Change in volume per atom and distance to the site's neighbours for a set of point defects in crystals that contain germanium

Below are 12 point defects in crystals that contain germanium with their change in volume per atom and distance to the site's neighbours. The values come from AM05 calculations run in VASP.

\begin{tabular}{lrrrr}
\hline
crystal & crystal structure & defect & change in volume (\%) & mean distance to neighbours (Å) \\
\hline
Co2SiGe & P2\_1 & 12.5\% Sb & 2.713 & 2.6693 \\
SiGe2 & C2/m & Sn-doped, cell of 24 atoms & 1.968 & 2.5652 \\
SiGe7 & R3m & P-doped, cell of 32 atoms & 0.831 & 2.4545 \\
SiGe & Cm & Al-doped, cell of 32 atoms & 0.528 & 2.4501 \\
Si3Ge & R3m & 8.33\% Ga, +1\% biaxial strain in the (0001) plane & 0.346 & 2.3888 \\
SiGe3 & P-6m2 & As-doped, cell of 32 atoms & 0.252 & 2.4829 \\
Li2GePbS4 & I-42m & Al-doped, cell of 32 atoms & 0.235 & 2.2474 \\
SiGe2Sn & P3m1 & Ga-doped, cell of 36 atoms & -0.007 & 2.4966 \\
Mg2Ge & antifluorite & Au-doped, cell of 24 atoms & -1.038 & 2.7604 \\
Ge3Sn & P3m1 & 11.1\% P & -1.351 & 2.5250 \\
SiGe2Pb & P-4m2 & 12.5\% Ga & -2.192 & 2.4598 \\
Ge & diamond & 3.12\% N & -3.129 & 2.1194 \\
\hline
\end{tabular}

Among these crystals, Au-doped Mg2Ge has the largest distance to the site's neighbours (2.7604 Å) and Ge with 3.12% N the smallest distance to the site's neighbours (2.1194 Å). The change in volume per atom and the distance to the site's neighbours show no clear relation in this table.